### The lattice parameter a, density of states near the Fermi level, formation energy and density of crystals of space group Pmmm that contain carbon

For this part of the work we calculated the lattice parameter a, density of states near the Fermi level, formation energy and density of 10 crystals of space group Pmmm that contain carbon, using PBE as implemented in VASP 6.6.1, and the results are collected in the table below.

```
crystal   a (Å)  DOS within 0.2 eV of the Fermi level (states/eV per atom)  formation energy (eV/atom)  density (g/cm³)
TiVC2      2.87                                                       0.58                       0.041             5.09
Zr2TiVC4   3.19                                                       0.32                      -0.661             5.98
Cd3CS      3.88                                                       0.06                       0.470             6.04
Cd3SeC     3.89                                                       0.11                       0.464             6.46
Cu3TeC     3.10                                                       0.67                       0.517             7.02
ZrTaC2     3.09                                                       0.42                       0.137             9.62
Hf4P3C     3.54                                                       0.37                      -1.101            10.21
ZrHf3C3O   3.28                                                       0.20                      -1.440            11.26
ZrHf3C3N   3.28                                                       0.18                      -1.232            11.28
Ta3NbC4    3.17                                                       0.32                      -0.642            12.63
```

The lattice parameter a ranges from 2.87 Å for TiVC2 up to 3.89 Å for Cd3SeC. There is a general tendency for the density of states near the Fermi level to be lower where the lattice parameter a is larger, even if not every crystal follows it.

Against this trend, Hf4P3C combines a larger lattice parameter a than Zr2TiVC4 (3.54 Å versus 3.19 Å) with a density of states near the Fermi level that is higher (0.37 states/eV per atom versus 0.32 states/eV per atom). Although the lattice parameter a of Cu3TeC (3.10 Å) is very close to that of ZrTaC2 (3.09 Å), the two differ clearly in density of states near the Fermi level, with 0.67 states/eV per atom against 0.42 states/eV per atom.